**Calculated mean nearest-neighbour distance, density and formation energy of crystals that contain tin**

The table below lists the mean nearest-neighbour distance, density and formation energy of 8 crystals that contain tin, as calculated with PET-OMat-S in UPET 0.3.1. The mean atomic mass given in the table is not a result of the calculations but follows directly from the formula.

```
crystal,mean atomic mass (u),mean nearest-neighbour distance (Å),density (g/cm³),formation energy (eV/atom)
CdCu2SnS4 (I-42m),60.81,2.3729,4.65,-0.42
Ti2V2Si3Sn (Pm),50.07,2.5006,5.37,-0.36
SiGe5Sn2 (R3m),78.58,2.5348,4.92,0.06
Mn6GeSn (P4/mmm),65.12,2.5814,8.37,0.00
ZnSnSbAs (R3m),95.19,2.6351,5.37,-0.08
Ni3Au3Sn2 (Pm),125.55,2.6445,12.89,-0.05
NiAg2Sn (Pmmn),98.29,2.7529,9.58,0.03
SnPbSeS (P4/mmm),109.24,3.0163,6.58,-0.48
```

- At the extremes of the table are SnPbSeS, whose mean nearest-neighbour distance of 3.0163 Å is the largest mean nearest-neighbour distance listed, and CdCu2SnS4, whose mean nearest-neighbour distance of 2.3729 Å is the smallest mean nearest-neighbour distance.
- Crystals with a higher mean atomic mass tend, on the whole, to have a larger mean nearest-neighbour distance as well.
- One departure concerns CdCu2SnS4 and Ti2V2Si3Sn. With a mean atomic mass of 60.81 u, CdCu2SnS4 exceeds Ti2V2Si3Sn (50.07 u), while its mean nearest-neighbour distance, at 2.3729 Å, is smaller than that of Ti2V2Si3Sn, at 2.5006 Å.

Calculations of this kind do not establish whether all of these crystals can be made, and some of them exist only on paper.